The table collects calculated minimum direct gap and density for 17 crystals of space group I4mm. The method was PBE, and the program VASP.

| crystal | minimum direct gap (eV) | density (g/cm³) |
|---|---|---|
| Sr2CaTi2O7 | 2.179 | 4.535 |
| ZnSnO2 | 1.235 | 5.387 |
| WMo2TeO12 | 1.121 | 5.137 |
| HfMoO5 | 0.978 | 4.337 |
| YBiTeO2 | 1.369 | 7.573 |
| YInBN3 | 0.220 | 5.273 |
| Ba4ZrHf2TiO12 | 2.706 | 7.081 |
| SrHf2PbO6 | 3.618 | 8.640 |
| SrSn2PbO6 | 0.913 | 7.385 |
| LuScAlN3 | 0.547 | 6.988 |
| SrYGaO4 | 4.058 | 5.702 |
| Sc4Al2InN7 | 0.260 | 4.801 |
| CaLaGaO4 | 3.664 | 5.657 |
| CaTi2PbO6 | 2.295 | 5.434 |
| La3LuCl4O4 | 4.178 | 5.752 |
| Y2AlGa2N5 | 0.447 | 5.739 |
| MgPb2Te2Se | 0.910 | 6.922 |

There is no obvious connection here between minimum direct gap and density. Among the crystals listed, 4 contain lead. Their density averages 7.095 g/cm³, compared with 5.689 g/cm³ for the others. No crystal in the table exceeds SrHf2PbO6 in density, which reaches 8.640 g/cm³ there, and none falls below HfMoO5, at 4.337 g/cm³. SrHf2PbO6 and CaLaGaO4 have nearly the same minimum direct gap (3.618 eV and 3.664 eV), but clearly different density (8.640 g/cm³ and 5.657 g/cm³).

PBE usually gives volumes slightly larger than measured, and so densities that are slightly too low.